The following table collects minimum direct gaps for 18 crystals that contain indium. These are calculated values, obtained with HSE06@PBE using GPAW 26.7.0. The crystal structures were relaxed beforehand with PBEsol, a different method from the one used for these values. The column with the mean atomic mass is not calculated. Its values follow from the formula of each crystal. The calculations describe each crystal as if it existed, but they do not show that it can be made, and some of these crystals exist only on paper.

```
crystal     structure  minimum direct gap (eV)  mean atomic mass (u)
NaInF4           R-3m                     6.62                 35.63
HfIn2SiO7          Cm                     4.40                 49.84
In6WO12           R-3                     3.74                 56.04
Ga3InCd2O8       R-3m                     2.96                 48.34
AlGa6InN8          Pm                     2.72                 42.01
In2O3             R-3                     2.66                 55.53
CsKInAgCl6     P4/nmm                     2.23                 60.74
Zr2InAuO6        Pmm2                     2.22                 59.02
AlGa2InP4        Amm2                     2.14                 50.64
ZnIn2O4          Pnma                     2.14                 51.29
GaInO3         I4/mcm                     1.81                 46.51
In2PBr         Pmn2_1                     1.72                 85.13
AlIn3AsP3        Aem2                     1.64                 67.41
AlGaIn4P6        P3m1                     1.44                 61.82
InI              Cmcm                     1.42                120.86
Al2InSb2As         Cm                     1.22                 81.20
AlIn2Sb2P       I-4m2                     0.82                 88.52
Ga2In2As3P       Fmm2                     0.79                 78.10
```

- The minimum direct gap of NaInF4, 6.62 eV, is the largest in the table, while that of Ga2In2As3P, 0.79 eV, is the smallest.
- If we compare the minimum direct gap with the mean atomic mass, we see a general tendency for a larger minimum direct gap to come with a lower mean atomic mass.
- An exception is In6WO12. Its minimum direct gap (3.74 eV) is larger than that of GaInO3 (1.81 eV), while its mean atomic mass (56.04 u) is higher than that of GaInO3 (46.51 u).
- The minimum direct gap is almost the same for AlGaIn4P6 and InI, at 1.44 eV and 1.42 eV. Their mean atomic masses, 61.82 u and 120.86 u, differ clearly.